Crystals that contain tin and their calculated Young's modulus, band gap, density and maximum zone-centre phonon frequency without LO shift

In the table below are the Young's modulus, band gap, density and maximum zone-centre phonon frequency without LO shift of 10 crystals that contain tin. These values were not taken from elsewhere but calculated by us with PBE+D3(BJ) in the unnamed plane-wave code.

```
crystal     structure  Young's modulus (GPa)  band gap (eV)  density (g/cm³)  max. phonon at Γ, no LO shift (cm⁻¹)
ZrSnS4           P2/m                   54.0          0.000            4.190                                 327.9
ZrTi2SnTe8       P2/m                   48.2          0.000            6.535                                 237.1
SnSe2       CdI2 type                   49.5          0.347            5.988                                 239.8
ZrSnSe4          P2/m                   44.2          0.000            5.780                                 243.4
PtSnSe2S2        C2/m                   59.1          0.240            6.590                                 316.1
ZrNb2SnS8        P3m1                   74.3          0.000            4.463                                 379.9
GeSnF8           C2/m                   77.2          3.433            4.241                                 757.9
NbSnS4           P2/m                   64.3          0.000            4.454                                 330.3
TiSnTe4          P2/m                   41.2          0.000            6.535                                 246.4
TiSnSe3S           Pm                   43.4          0.000            5.265                                 326.8
```

The table suggests that a higher Young's modulus goes, more often than not, with a higher maximum zone-centre phonon frequency without LO shift. Against this trend, ZrTi2SnTe8 combines a higher Young's modulus than TiSnTe4 (48.2 GPa versus 41.2 GPa) with a maximum zone-centre phonon frequency without LO shift that is lower (237.1 cm⁻¹ versus 246.4 cm⁻¹). Of all the entries, GeSnF8 shows the highest Young's modulus, namely 77.2 GPa, and TiSnTe4 the lowest, namely 41.2 GPa.

Not all of the crystals considered here are necessarily accessible in practice, as calculations of this kind cannot show that, and some exist only on paper.